### Calculated values of lattice parameter c, volume per atom and isotopically pure lattice thermal conductivity at 300 K across crystals of space group P-3m1 that contain antimony

For 6 crystals of space group P-3m1 that contain antimony, the lattice parameter c, volume per atom and isotopically pure lattice thermal conductivity at 300 K were calculated with PET-OMat-S using UPET, and the results are collected in the table below.

```
crystal     c (Å)  volume per atom (Å³)  lattice thermal conductivity at 300 K, single isotopes (W/(m K))
SrMg2Sb2     7.85                  30.8                                                                 5
BaMg2Sb2     8.22                  33.1                                                                 5
CaMg2Sb2     7.56                  28.9                                                                 4
NaLi2LaSb2   7.61                  24.8                                                                 3
BaCaLi2Sb2   8.22                  28.2                                                                 2
Mg3Sb2       7.23                  26.5                                                                 1
```

There is a broad tendency for a higher isotopically pure lattice thermal conductivity at 300 K to go with a larger volume per atom. For NaLi2LaSb2 and BaCaLi2Sb2 the pattern is reversed: NaLi2LaSb2 has the higher isotopically pure lattice thermal conductivity at 300 K (3 W/(m K) vs 2 W/(m K)) but the smaller volume per atom (24.8 Å³ vs 28.2 Å³).